### Distance to the site's neighbours and change in volume per atom for point defects in crystals that contain germanium

The values in the table are not measured but calculated: distance to the site's neighbours and change in volume per atom for 10 point defects in crystals that contain germanium, obtained with PBE in the unnamed plane-wave code.

| crystal | crystal structure | defect | mean distance to neighbours (Å) | change in volume (%) |
|---|---|---|---|---|
| SnGeSiC | Pm | 8.33% B | 2.144 | 0.5 |
| Si3Ge2SnN8 | Pm | Bi-doped, cell of 28 atoms | 2.176 | 6.5 |
| Si14GeC | P-42m | As-doped, cell of 32 atoms | 2.227 | 0.6 |
| Si2GeSn | R3m | B-doped, cell of 28 atoms | 2.244 | -3.2 |
| Si2Ge | Cm | 12.5% P | 2.375 | -1.4 |
| Si7Ge4Sn | Cm | 7.14% P | 2.405 | -0.4 |
| Ge | diamond | P-doped, cell of 54 atoms | 2.472 | 0.2 |
| Co3Ge2 | P-6m2 | Si-doped, cell of 30 atoms | 2.479 | -0.6 |
| SiGe3 | R-3m | As-doped, +1% biaxial strain in the (0001) plane, cell of 32 atoms | 2.542 | 0.4 |
| SiGe | P2_1 | Sb-doped, cell of 32 atoms | 2.643 | 2.0 |

Looking down the distance to the site's neighbours column, the largest value belongs to Sb-doped SiGe (2.643 Å) and the smallest to SnGeSiC with 8.33% B (2.144 Å). Knowing the change in volume per atom of a crystal here tells us little about its distance to the site's neighbours. Splitting the table helps: the 4 crystals that contain tin average 2.242 Å in distance to the site's neighbours, while the others average 2.456 Å.